The table lists volume per atom and formation energy for 10 crystals that contain platinum, calculated with PBEsol in VASP.

```
crystal,structure,volume per atom (Å³),formation energy (eV/atom)
ZnPt3O6,Cmmm,11.15,-0.80
Al2Cu3Pt3,R-3m,13.36,-0.50
CoNiPt2Ir4Si8,Cm,13.78,-0.73
Al2PtIr,P-3m1,13.87,-0.92
Ba2PtH6,Cmce,13.90,-0.59
MnFePt6,Fm-3m,14.42,-0.26
PdPt3,Fm-3m,15.02,0.08
Pt4Si3Ge,P2_1/m,15.22,-0.68
La2Al3Ga3Pd2Pt2,P-3m1,18.10,-0.88
Y5Pt2Bi,I4/mcm,25.34,-0.94
```

In this table the formation energy and the volume per atom show no clear relation. Volume per atom ranges from 11.15 Å³ for ZnPt3O6 to 25.34 Å³ for Y5Pt2Bi.